### Computed band gap and effective electron mass for crystals that contain aluminium

Using GPAW 26.7.0, the band gap and effective electron mass of 7 crystals that contain aluminium were calculated with LDA. The results are tabulated below. The geometries used here were obtained from an earlier relaxation with PBE. Values of mean atomic mass are taken from the formula and were not calculated.

| crystal | structure | mean atomic mass (u) | band gap (eV) | electron mass (mₑ) |
|---|---|---|---|---|
| Al4As3P | Pmm2 | 45 | 1.246 | 0.3 |
| LaYAl2O6 | Imm2 | 38 | 4.070 | 0.8 |
| Al5GaAsP5 | Pmm2 | 36 | 1.327 | 0.3 |
| YAlO3 | R32 | 33 | 4.007 | 0.5 |
| Al3InAs2P2 | Pm | 51 | 0.994 | 0.3 |
| Al4Sb2AsP | P-42m | 57 | 0.558 | 0.1 |
| Al5GaAs3P3 | P31m | 44 | 1.236 | 0.3 |

LaYAl2O6 shows the largest band gap of the table and Al4Sb2AsP the smallest. Where the band gap is larger, the effective electron mass is usually larger too. For LaYAl2O6 and YAlO3, the values of band gap lie close together (4.070 eV, 4.007 eV), whereas those of effective electron mass do not (0.8 mₑ, 0.5 mₑ).